This table gathers the density of states near the Fermi level and substitution energy of 16 carbon-doped crystals, all computed at the PBE level with VASP.

\begin{tabular}{lrrrr}
\hline
crystal & crystal structure & defect & DOS within 0.4 eV of the Fermi level (states/eV per atom) & substitution energy (eV) \\
\hline
AlGa2PN2 & P3m1 & C-doped, cell of 36 atoms & 0.066 & 0.87 \\
Ga2PN & P3m1 & C-doped, cell of 36 atoms & 0.102 & 1.26 \\
NbN & WC type & C-doped, −0.5\% biaxial strain in the (0001) plane, cell of 54 atoms & 0.164 & 1.59 \\
Li2F & CdI2 type & C-doped, cell of 27 atoms & 0.191 & 8.00 \\
ZrN & NiAs type & C-doped, cell of 36 atoms & 0.277 & 1.82 \\
PdSi & Pnma & C-doped, cell of 32 atoms & 0.304 & 3.46 \\
WB2 & P6\_3/mmc & C-doped, cell of 48 atoms & 0.306 & 2.94 \\
Zr3HfN4 & Pmmm & C-doped, cell of 32 atoms & 0.312 & 1.30 \\
MnB2 & P6/mmm & C-doped, cell of 24 atoms & 0.325 & 1.85 \\
Ir2P & antifluorite & C-doped, cell of 24 atoms & 0.367 & 4.09 \\
Zr2AlN & P6\_3/mmc & C-doped, cell of 32 atoms & 0.378 & 1.40 \\
HfTiSbP & P6\_3mc & C-doped, cell of 32 atoms & 0.408 & 1.41 \\
AlWMo2N4 & Cm & C-doped, cell of 24 atoms & 0.418 & 1.21 \\
TaW2N3 & P-6m2 & C-doped, cell of 24 atoms & 0.422 & -0.79 \\
Ti2N & I4\_1/amd & C-doped, cell of 30 atoms & 0.507 & 1.90 \\
Ti2NCl & P-6m2 & C-doped, cell of 36 atoms & 0.619 & 1.61 \\
\hline
\end{tabular}

Of all the entries, C-doped Li2F shows the highest substitution energy and C-doped TaW2N3 the lowest: 8.00 eV against −0.79 eV. No consistent connection between density of states near the Fermi level and substitution energy can be read from these values.

All defects are taken to be neutral. Their energies are given for atoms exchanged with the pure elements.